# Table of minimum direct gap and effective electron mass for crystals that contain magnesium

The table lists minimum direct gap and effective electron mass for 9 crystals that contain magnesium, calculated with PBEsol in VASP.

```
crystal              minimum direct gap (eV)  electron mass (mₑ)
Mg2Zn2CdTe5 (I-4m2)                    1.333                 0.1
MgZn7Se2S6 (P3m1)                      1.519                 0.2
Mg3ZnO4 (C2/m)                         3.629                 0.3
Mg3AsH3 (Pm-3m)                        2.160                 0.2
Mg8SeS7 (P3m1)                         2.676                 0.2
Mg3PbTe2Se2 (Cm)                       2.052                 0.3
MgCd3Se2S2 (Amm2)                      1.079                 0.1
MgAlInO4 (R3m)                         2.784                 0.3
Mg2Cd4SeS5 (P3m1)                      0.927                 0.1
```

As a rule, the entries with larger minimum direct gaps also show larger effective electron masses. The trend breaks for Mg8SeS7 and Mg3PbTe2Se2. Although the minimum direct gap of Mg8SeS7 is larger, at 2.676 eV against 2.052 eV, its effective electron mass of 0.2 mₑ is smaller than the 0.3 mₑ of Mg3PbTe2Se2. The 3 crystals that contain cadmium have a mean minimum direct gap of 1.113 eV, the others one of 2.470 eV. The minimum direct gap ranges from 0.927 eV for Mg2Cd4SeS5 to 3.629 eV for Mg3ZnO4. Calculations of this kind do not show whether all of these crystals can be made. Some of them exist only on paper.